### Table of Debye temperature and elastic constant C13 for crystals that contain silicon

This table holds calculated values for 16 crystals that contain silicon. It gives their Debye temperature and elastic constant C13. PET-MAD-S 1.6+D3(BJ) in UPET was used. Note on the mean atomic mass: it is taken from the formula. It was not calculated.

| crystal | structure | elastic Debye temperature (K) | mean atomic mass (u) | C13 (GPa) |
|---|---|---|---|---|
| Si3Ge3N8 | R-3m | 984.0 | 29.6 | 88.2 |
| TiSi4C5 | R3m | 946.8 | 22.0 | 63.8 |
| SiBPN4 | R3 | 880.1 | 18.0 | 105.8 |
| SnSiO4 | P-42_1m | 748.5 | 35.1 | 166.6 |
| Si4PbC5 | I-4m2 | 735.6 | 38.0 | 121.2 |
| ZnSiN2 | R3m | 688.5 | 30.4 | 99.8 |
| Zn3Si2GeN6 | P31m | 654.9 | 34.1 | 85.3 |
| Mg2SiSnN4 | I-4 | 644.9 | 31.4 | 128.9 |
| ZrSiC2 | R3m | 515.9 | 35.8 | 97.3 |
| Hf3Si3N8 | R-3m | 496.2 | 52.3 | 139.6 |
| Zr3Si3N8 | P-6 | 425.0 | 33.6 | 59.3 |
| Si2Ge2SnC | P3m1 | 418.4 | 55.4 | 39.8 |
| Hf3Si3N8 | P-6 | 379.7 | 52.3 | 76.6 |
| CdSiAs2 | I-42d | 299.3 | 72.6 | 52.9 |
| Cu2HgSiS4 | I-42m | 287.0 | 60.5 | 66.0 |
| SiSe2 | I-42d | 244.4 | 62.0 | 28.6 |

The Debye temperature is highest for Si3Ge3N8 (984.0 K) and lowest for SiSe2 (244.4 K). The mean atomic mass and the Debye temperature tend to move in opposite directions. A higher mean atomic mass mostly goes with a lower Debye temperature. Compare Si4PbC5 and Zr3Si3N8. Si4PbC5 has a higher mean atomic mass, 38.0 u against 33.6 u. Yet its Debye temperature is higher, 735.6 K against 425.0 K. SnSiO4 and Mg2SiSnN4 are another exception. SnSiO4 has the higher mean atomic mass (35.1 u against 31.4 u), but its Debye temperature is higher: 748.5 K against 644.9 K.